### Films with (010) faces that contain arsenic: surface energy, minimum direct gap, mean nearest-neighbour distance and ionisation energy

Each of the 8 films with (010) faces that contain arsenic in the table was calculated with LDA in CP2K 2026.2, and the table gives the resulting surface energy, minimum direct gap, mean nearest-neighbour distance and ionisation energy.

```
crystal	crystal structure	film	surface energy (J/m²)	minimum direct gap (eV)	mean nearest-neighbour distance (Å)	ionisation energy (eV)
GaIn2As3(010)	Imm2	12.6 Å	0.7	0.47	2.50	4.83
CdAs(010)	Pbca	7.8 Å	0.6	0.70	2.54	4.70
Al2In2BAs5(010)	Cm	7.9 Å	0.7	0.88	2.31	5.24
Al5SbAs2P2(010)	Imm2	8.1 Å	0.9	1.03	2.39	5.06
Ga3As2P(010)	Imm2	17.8 Å	0.8	1.09	2.37	5.00
Ga3AsN2(010)	Cmc2_1	8.9 Å	1.2	1.33	1.97	5.41
AlGa2As3(010)	Imm2	12.1 Å	0.8	1.36	2.42	5.16
Al2GaAs2P(010)	Imm2	11.9 Å	1.0	1.59	2.37	5.29
```

Among these crystals, Ga3AsN2(010) has the highest ionisation energy, 5.41 eV, and CdAs(010) has the lowest, 4.70 eV. Crystals with a larger mean nearest-neighbour distance tend to have a lower ionisation energy, though not in every case.

The comparison of AlGa2As3(010) with Ga3As2P(010) runs against the tendency: the mean nearest-neighbour distance of AlGa2As3(010) is larger (2.42 Å against 2.37 Å), whereas its ionisation energy is higher (5.16 eV against 5.00 eV). The 4 crystals that contain aluminium have a mean ionisation energy of 5.19 eV, compared with 4.99 eV for the others.